**Computed volume per atom and density for a set of crystals of space group Cm that contain phosphorus**

For 9 crystals of space group Cm that contain phosphorus, the volume per atom and density given below were obtained from PBEsol+D3 calculations performed with SIESTA. The mean atomic mass was obtained from the formula and not from the calculations.

```
crystal     volume per atom (Å³)  mean atomic mass (u)  density (g/cm³)
AlIn4BiP4                  26.32                    82             5.17
AlIn4SbP4                  25.88                    73             4.70
Al6SbAs3P2                 23.00                    48             3.43
Ga2PN                      15.42                    46             4.96
Ga6PN5                     12.64                    43             5.69
In3AsP2                    26.30                    80             5.07
AlIn4AsP4                  24.80                    69             4.59
Al6PN5                     11.71                    22             3.11
In6SbAs3P2                 28.18                    91             5.39
```

Of all entries, In6SbAs3P2 shows the largest volume per atom, 28.18 Å³, and Al6PN5 the smallest, 11.71 Å³. Without exception, the order of the crystals by volume per atom matches their order by mean atomic mass. In the series AlIn4AsP4 24.80 Å³, AlIn4SbP4 25.88 Å³, AlIn4BiP4 26.32 Å³, the volume per atom increases consistently as one element moves down its group.